### Survey of formation energy and band gap across crystals of space group C2 that contain silver

We consider 10 crystals of space group C2 that contain silver. Their formation energy and band gap were computed in Quantum ESPRESSO 7.5 at the PBE level and are listed below.

| crystal | formation energy (eV/atom) | band gap (eV) |
|---|---|---|
| Ag6TeSBr2 | -0.1723 | 0.41 |
| Ag6TeSCl2 | -0.2030 | 0.49 |
| HfAg2WO6 | -1.8888 | 1.40 |
| In3Ag7 | -0.0407 | 0.00 |
| LiTaNbAgO6 | -2.2481 | 2.39 |
| RbAgBi2O4 | -1.0011 | 2.05 |
| Ag4SiCO6 | -0.8869 | 0.71 |
| TaNbAg2O6 | -1.9367 | 1.52 |
| Ag6TeSI2 | -0.1228 | 0.37 |
| Al8Ag2PtRu | -0.2323 | 0.00 |

- Crystals with a higher formation energy tend to have a smaller band gap. The rule is not strict.
- Compare Ag6TeSBr2 and Al8Ag2PtRu. The formation energy of Ag6TeSBr2 is higher, at -0.1723 eV/atom against -0.2323 eV/atom. Yet its band gap is larger: 0.41 eV against 0.00 eV.
- In the series Ag6TeSCl2 0.49 eV, Ag6TeSBr2 0.41 eV, Ag6TeSI2 0.37 eV, one element is replaced by the next one down its group. With each step, the band gap decreases.

Band gaps calculated with PBE are usually smaller than measured ones.